**Crystals of space group P3m1: elastic constant C13 and minimum optical phonon frequency**

The 9 crystals of space group P3m1 in the following table are characterised by their elastic constant C13 and minimum optical phonon frequency, each value being the result of a calculation with PET-OMat-S in UPET.

```
crystal     C13 (GPa)  min. optical phonon at Γ (cm⁻¹)
In2Ag2Bi         42.6                            19.41
Zn3Hg3SeS5       36.2                            22.09
AgAuSn2          45.0                            25.51
Mn5Co9          -28.8                            38.89
Ga3AsN4          57.6                            48.86
TiWC2            92.9                            57.08
CrW3CN3         190.0                            70.26
CuIrSbAs         69.1                            70.73
TiTaMoP3        132.7                           132.36
```

Among these crystals the minimum optical phonon frequency is highest for TiTaMoP3, at 132.36 cm⁻¹, and lowest for In2Ag2Bi, at 19.41 cm⁻¹. The minimum optical phonon frequency broadly follows the elastic constant C13, so that crystals whose elastic constant C13 is higher tend to have a minimum optical phonon frequency that is higher too. Compare In2Ag2Bi and Mn5Co9. Although the elastic constant C13 of In2Ag2Bi is higher (42.6 GPa against -28.8 GPa), its minimum optical phonon frequency (19.41 cm⁻¹) is lower than the 38.89 cm⁻¹ of Mn5Co9.